**A survey of crystals that contain oxygen: computed effective electron mass and band gap**

Calculations with SIESTA 5.4.2 at the LDA+U level supply the effective electron mass and band gap of the 7 crystals that contain oxygen assembled in the table. All crystals were first relaxed at the PBEsol level, and these structures were then used throughout. Only the mean atomic mass is independent of the calculations, being determined by the formula alone.

```
crystal            mean atomic mass (u)  electron mass (mₑ)  band gap (eV)
HfTi2Pb3O9 (Pmm2)                 69.32               0.307           2.40
SiO2 (P3_221)                     20.03               0.589           5.70
ZrGeO4 (P2/c)                     37.98               1.557           3.19
AlInCu2O4 (R-3m)                  41.61               0.475           0.97
MgSiO3 (R32)                      20.08               0.383           5.01
GeO2 (P3_221)                     34.88               0.434           3.22
TaSbO5 (I4mm)                     54.67               0.890           1.62
```

The band gap spans the range from 0.97 eV for AlInCu2O4 to 5.70 eV for SiO2. On the whole, the band gap and the mean atomic mass move in opposite directions: where the band gap is larger, the mean atomic mass is usually lower. A counterexample is provided by HfTi2Pb3O9, whose band gap is larger than that of AlInCu2O4 (2.40 eV against 0.97 eV) while its mean atomic mass is higher (69.32 u against 41.61 u).